Listed below are 21 crystals of space group R-3 that contain oxygen with their mean nearest-neighbour distance and maximum zone-centre phonon frequency without LO shift. The values were calculated in MACE 0.3.16 at the MACE-MPA-0 level. Unlike the other columns, the mean atomic mass followed directly from the chemical formula.

| crystal | mean nearest-neighbour distance (Å) | max. phonon at Γ, no LO shift (cm⁻¹) | mean atomic mass (u) |
|---|---|---|---|
| La2AlGaO6 | 2.0354 | 687.6 | 47.05 |
| Ir3RuO8 | 2.0246 | 558.2 | 67.14 |
| TiCdB2O6 | 1.5415 | 1153.6 | 27.79 |
| La2ScGaO6 | 2.0941 | 657.2 | 48.85 |
| La2MgHfO6 | 2.1392 | 684.8 | 57.66 |
| MgHfB2O6 | 1.5348 | 1189.0 | 32.04 |
| MgTiO3 | 1.9137 | 698.1 | 24.03 |
| GeSn3O8 | 1.9934 | 637.0 | 46.40 |
| Sr2YRuO6 | 2.1214 | 728.8 | 46.12 |
| La2AlFeO6 | 2.0362 | 585.1 | 45.66 |
| ZnHgC2O6 | 1.4940 | 1332.6 | 38.60 |
| AlGaO3 | 1.9111 | 689.2 | 28.94 |
| CaPbC2O6 | 1.5373 | 1392.4 | 36.73 |
| GaCuC2O6 | 1.4738 | 1329.7 | 25.33 |
| TaNbAg2O6 | 2.0977 | 867.5 | 58.56 |
| La2PtGeO6 | 2.0610 | 539.1 | 64.15 |
| BaY2FeO6 | 2.1333 | 529.9 | 46.70 |
| Ag2ReMoO6 | 2.0318 | 642.7 | 59.39 |
| La2TiSnO6 | 2.1162 | 607.0 | 54.04 |
| NbBiH2O6 | 1.5883 | 1169.8 | 39.99 |
| Na2MgSi2O6 | 1.7871 | 1019.7 | 20.22 |

The calculated maximum zone-centre phonon frequency without LO shift was highest for CaPbC2O6 (1392.4 cm⁻¹) and lowest for BaY2FeO6 (529.9 cm⁻¹). Crystals with a higher maximum zone-centre phonon frequency without LO shift mostly had a smaller mean nearest-neighbour distance. The tendency did not hold for Sr2YRuO6 and Ir3RuO8. Sr2YRuO6 had a maximum zone-centre phonon frequency without LO shift of 728.8 cm⁻¹ and a mean nearest-neighbour distance of 2.1214 Å, while Ir3RuO8 had 558.2 cm⁻¹ and 2.0246 Å, so the higher maximum zone-centre phonon frequency without LO shift came with the larger mean nearest-neighbour distance.